Below are 18 elemental crystals. Their volume per atom and density come from revPBE+D4 calculations carried out in VASP 6.6.1.

| crystal | volume per atom (Å³) | density (g/cm³) |
|---|---|---|
| Ir (hcp) | 14.09 | 22.7 |
| W (fcc) | 16.11 | 18.9 |
| Au (Pm-3m) | 19.93 | 16.4 |
| Hf (fcc) | 22.45 | 13.2 |
| Pb (fcc) | 30.60 | 11.2 |
| Cu (fcc) | 11.26 | 9.4 |
| Co (hcp) | 10.51 | 9.3 |
| Ni (fcc) | 10.49 | 9.3 |
| Fe (Fmmm) | 11.07 | 8.4 |
| Nb (fcc) | 18.43 | 8.4 |
| Sb (hcp) | 25.49 | 7.9 |
| Zn (fcc) | 14.44 | 7.5 |
| In (I4/mmm) | 26.23 | 7.3 |
| Ge (Cmcm) | 18.23 | 6.6 |
| As (R-3m) | 20.28 | 6.1 |
| Sn (diamond) | 35.41 | 5.6 |
| Ti (fcc) | 17.23 | 4.6 |
| Al (hcp) | 15.72 | 2.9 |

Among these crystals, Al has the lowest density, 2.9 g/cm³, while that of Ir is highest, 22.7 g/cm³. The volume per atom and the density vary here without a clear connection. The density of a crystal equals its mean atomic mass over its volume per atom. For mass in u and volume in Å³, the factor 1.6605 converts the ratio to g/cm³. Although the volume per atom of Au (19.93 Å³) is close to that of As (20.28 Å³), their densities differ clearly: 16.4 g/cm³ against 6.1 g/cm³.